Calculated maximum zone-centre phonon frequency without LO shift, elastic constant C12 and Debye temperature of crystals of four elements

This brief covers 13 crystals of four elements. Their maximum zone-centre phonon frequency without LO shift, elastic constant C12 and Debye temperature, as listed in the table, were calculated with SevenNet-l3i5 in SevenNet 0.13.0.

| crystal | structure | max. phonon at Γ, no LO shift (cm⁻¹) | C12 (GPa) | elastic Debye temperature (K) |
|---|---|---|---|---|
| Mn2HgIr4Ge | R-3m | 314.8 | 187.3 | 193.43 |
| Hf2NbAlN4 | I-4m2 | 554.1 | 170.8 | 440.93 |
| HfTiCN | P4/mmm | 592.0 | 169.8 | 619.76 |
| HfTi2CN2 | P-3m1 | 524.7 | 143.2 | 627.11 |
| Hf2TiC2N | P-3m1 | 631.5 | 142.0 | 547.59 |
| Sr2TaRuO6 | P4/mmm | 739.6 | 115.6 | 445.99 |
| Ba2SrTi3O9 | P-3m1 | 732.8 | 98.6 | 591.73 |
| Ba2ScTaO6 | P4/mmm | 715.9 | 86.8 | 485.59 |
| AlAg2BSe4 | I-4 | 564.0 | 51.7 | 207.99 |
| Ba2CoNiTe4 | P4mm | 154.8 | 34.3 | 153.39 |
| Zn4CdTe4Se | R3m | 193.3 | 31.4 | 194.18 |
| GeSnTeSe | R3m | 163.0 | 24.0 | 172.97 |
| K2Na2I2O | I4/mmm | 373.6 | 5.4 | 163.70 |

Debye temperature and maximum zone-centre phonon frequency without LO shift broadly go together in this set, with a higher Debye temperature usually matched by a higher maximum zone-centre phonon frequency without LO shift. The tendency does not hold for HfTi2CN2 and Sr2TaRuO6. Although HfTi2CN2 has a higher Debye temperature (627.11 K, against 445.99 K for Sr2TaRuO6), its maximum zone-centre phonon frequency without LO shift of 524.7 cm⁻¹ is lower than the 739.6 cm⁻¹ of Sr2TaRuO6. Among the crystals listed, HfTi2CN2 has the highest Debye temperature (627.11 K) and Ba2CoNiTe4 the lowest (153.39 K).